# Computed change in volume per atom, distance to the site's neighbours and substitution energy of lanthanum-doped crystals

VASP calculations with PBEsol give the change in volume per atom, distance to the site's neighbours and substitution energy of the 13 lanthanum-doped crystals listed here.

\begin{tabular}{lrrrrr}
\hline
crystal & crystal structure & defect & change in volume (\%) & mean distance to neighbours (Å) & substitution energy (eV) \\
\hline
TiNiSn & half-Heusler & La-doped, cell of 24 atoms & 4.8 & 2.686 & 1.175 \\
Mg3Zn5O8 & Pm & La-doped, cell of 32 atoms & 4.6 & 2.260 & -0.058 \\
MgZnCd2O4 & P3m1 & La-doped, cell of 32 atoms & 4.3 & 2.261 & -1.456 \\
HfWO4 & P4/mmm & La-doped, cell of 24 atoms & 3.8 & 2.379 & -0.011 \\
BaSrZrHfO6 & P4/mmm & La-doped, cell of 40 atoms & 3.7 & 2.256 & 4.864 \\
YAuO2 & P6\_3/mmc & La-doped, cell of 32 atoms & 2.1 & 2.384 & 0.527 \\
YB2C2 & P4/mbm & La-doped, cell of 40 atoms & 1.9 & 2.750 & 0.387 \\
YCo4B & P6/mmm & La-doped, cell of 36 atoms & 0.8 & 3.109 & 0.464 \\
Ba2ZrPbO6 & Fm-3m & La-doped, cell of 40 atoms & 0.8 & 2.872 & 0.030 \\
CeMo2Si2C & Cmmm & La-doped, +1\% biaxial strain in the (110) plane, cell of 24 atoms & 0.4 & 2.715 & 0.005 \\
SrB6 & Pm-3m & La-doped, cell of 56 atoms & -0.5 & 3.059 & -1.031 \\
BaAu5 & P6/mmm & La-doped, cell of 36 atoms & -0.8 & 3.488 & -0.008 \\
Ba3SrNb2O9 & P-3m1 & La-doped, cell of 30 atoms & -1.2 & 2.844 & 0.319 \\
\hline
\end{tabular}

La-doped BaAu5 has the largest distance to the site's neighbours (3.488 Å), La-doped BaSrZrHfO6 the smallest (2.256 Å). Crystals with a larger distance to the site's neighbours mostly have a smaller change in volume per atom. Compared with La-doped BaSrZrHfO6, La-doped TiNiSn has a larger distance to the site's neighbours, 2.686 Å against 2.256 Å, but a larger change in volume per atom, 4.8 % against 3.7 %. A mean distance to the site's neighbours of 2.465 Å holds for the 7 crystals that contain oxygen, compared with 2.968 Å for the others. La-doped TiNiSn and La-doped CeMo2Si2C have nearly the same distance to the site's neighbours (2.686 Å and 2.715 Å) but clearly different changes in volume per atom (4.8 % and 0.4 %). Defect energies are for neutral defects, with atoms exchanged with the pure elements.